The table below has 6 silicon-doped crystals in it. The columns are maximum atomic spin moment and distance to the site's neighbours. None of it is measured. It all comes from PBE runs in GPAW 26.7.0.

```json
[
  {"crystal": "AlCl3", "crystal structure": "–", "defect": "Si-doped, sheet, cell of 32 atoms", "max. spin moment of an atom (μB)": 0.3, "mean distance to neighbours (Å)": 2.40},
  {"crystal": "LiP5", "crystal structure": "Pna2_1", "defect": "Si-doped, cell of 24 atoms", "max. spin moment of an atom (μB)": 0.2, "mean distance to neighbours (Å)": 2.32},
  {"crystal": "V3Al", "crystal structure": "Pm-3n", "defect": "Si-doped, cell of 32 atoms", "max. spin moment of an atom (μB)": 0.1, "mean distance to neighbours (Å)": 2.62},
  {"crystal": "BP", "crystal structure": "–", "defect": "Si-doped, sheet, cell of 32 atoms", "max. spin moment of an atom (μB)": 0.1, "mean distance to neighbours (Å)": 2.22},
  {"crystal": "BN", "crystal structure": "–", "defect": "Si-doped, sheet, cell of 32 atoms", "max. spin moment of an atom (μB)": 0.2, "mean distance to neighbours (Å)": 1.72},
  {"crystal": "BAs", "crystal structure": "–", "defect": "Si-doped, sheet, cell of 32 atoms", "max. spin moment of an atom (μB)": 0.1, "mean distance to neighbours (Å)": 2.35}
]
```

The distance to the site's neighbours runs from 1.72 Å for Si-doped BN up to 2.62 Å for Si-doped V3Al. Sort by the maximum atomic spin moment and look at the distance to the site's neighbours. It jumps around. No clear relation.